For 19 crystals that contain cobalt, the table gives the net spin moment per atom, density of states near the Fermi level and degree of spin polarisation near the Fermi level as calculated with PBEsol in SIESTA. Before these calculations, we relax the crystal structures with PBE.

```
crystal        structure  net moment per atom (μB)  DOS within 0.2 eV of the Fermi level (states/eV per atom)  degree of spin polarisation (%)
TaCo2        cubic Laves                     0.226                                                        1.4                            21.55
MnFe2Co             P3m1                     0.330                                                        1.3                             5.12
Co3Pd3Sn2           R-3m                     0.549                                                        1.2                            65.11
CoRh             WC type                     1.221                                                        1.1                            15.83
TiTaCo6           P4/mmm                     0.541                                                        1.1                            60.05
CoRu2Mo            P-6m2                     0.375                                                        1.1                             0.57
Fe3Co2              R-3m                     2.186                                                        1.1                            66.71
AlCoCu      half-Heusler                     0.200                                                        1.0                            40.59
K2CoAgF6           Fm-3m                     0.320                                                        1.0                            70.79
BeCo           CsCl type                     0.192                                                        1.0                            53.79
FeCo3               C2/m                     1.864                                                        0.9                            65.73
MnFe3CoPd3          Pmm2                     1.893                                                        0.9                            67.18
Co2Cu3              R-3m                     0.637                                                        0.9                            62.80
MnFeCoPt            Pmmm                     2.182                                                        0.8                            50.28
SrCoCO2           P4/mmm                     0.155                                                        0.7                            50.08
MnCoS2              R-3m                     1.403                                                        0.6                             6.96
FeCoB2            Pmc2_1                     0.276                                                        0.6                            63.40
VFeCoSi            F-43m                     0.475                                                        0.5                            82.17
TiNbAl2Co4        P4/mmm                     0.363                                                        0.5                            69.97
```

Fe3Co2 has the largest net spin moment per atom in the table, 2.186 μB, and SrCoCO2 has the smallest net spin moment per atom, 0.155 μB. Knowing the degree of spin polarisation near the Fermi level of a crystal in this table tells us little about its net spin moment per atom. If we take the 4 crystals that contain manganese, their net spin moment per atom averages 1.452 μB. The rest average 0.639 μB.